### Table of Poisson's ratio, Debye temperature and lattice parameter a for crystals with the fcc structure

This table holds calculated values, not measured ones: the Poisson's ratio, Debye temperature and lattice parameter a of 10 crystals with the fcc structure, obtained with CHGNet 0.3.0 in the chgnet package.

```
crystal  Poisson's ratio  elastic Debye temperature (K)   a (Å)
Au                0.4649                          84.66  4.1717
Zr                0.4572                         135.53  4.5415
Pd                0.4106                         221.83  3.9531
Ru                0.4265                         268.31  3.8230
Ni                0.3562                         417.90  3.5034
Ac                0.4177                          67.96  5.6649
Co                0.3318                         339.40  3.5046
Al                0.4136                         246.70  4.0433
Ti                0.4646                         150.98  4.1162
Ir                0.3985                         257.46  3.8765
```

On the whole, the Debye temperature is lower where the lattice parameter a is larger, though not in every case. Compare Zr with Au. Although Zr has the larger lattice parameter a, 4.5415 Å against 4.1717 Å, its Debye temperature of 135.53 K is higher than that of Au, 84.66 K. Of all the crystals here, Ac has the largest lattice parameter a (5.6649 Å), while Ni has the smallest (3.5034 Å).